On the surface energy and mean nearest-neighbour distance of films with (100) faces

For 11 films with (100) faces, the surface energy and mean nearest-neighbour distance were calculated with PET-OMat-S+D3(BJ) using UPET, and the results are given in the following table.

| crystal | crystal structure | film | surface energy (J/m²) | mean nearest-neighbour distance (Å) |
|---|---|---|---|---|
| NbAsP(100) | C2/m | 12.1 Å | 1.800 | 2.5473 |
| ScIn2N3(100) | Cmc2_1 | 10.7 Å | 1.674 | 2.0979 |
| MgSb2O6(100) | P4_2/mnm | 4.7 Å | 1.501 | 1.9536 |
| TiO2(100) | Pbcn | 4.6 Å | 1.458 | 1.7992 |
| Sr2TiSnO6(100) | I4/m | 11.2 Å | 1.285 | 2.0593 |
| Al5P4N(100) | Imm2 | 5.6 Å | 1.187 | 2.1480 |
| AgAuS(100) | Cmcm | 6.7 Å | 0.670 | 2.4444 |
| MgCd2Se3(100) | I-4m2 | 6.4 Å | 0.536 | 2.5838 |
| K4NaCl5(100) | C2/m | 12.8 Å | 0.473 | 2.9515 |
| Hg5Te3Se2(100) | C2 | 20.5 Å | 0.369 | 2.6704 |
| ZnHg4Te5(100) | Imm2 | 4.5 Å | 0.257 | 2.7078 |

The surface energy ranged from 0.257 J/m² for ZnHg4Te5(100) to 1.800 J/m² for NbAsP(100). The table showed a tendency for the surface energy to be lower in crystals where the mean nearest-neighbour distance was larger. One exception was NbAsP(100), whose mean nearest-neighbour distance of 2.5473 Å was larger than the 2.0593 Å of Sr2TiSnO6(100), while its surface energy, 1.800 J/m², was higher than that of Sr2TiSnO6(100), 1.285 J/m².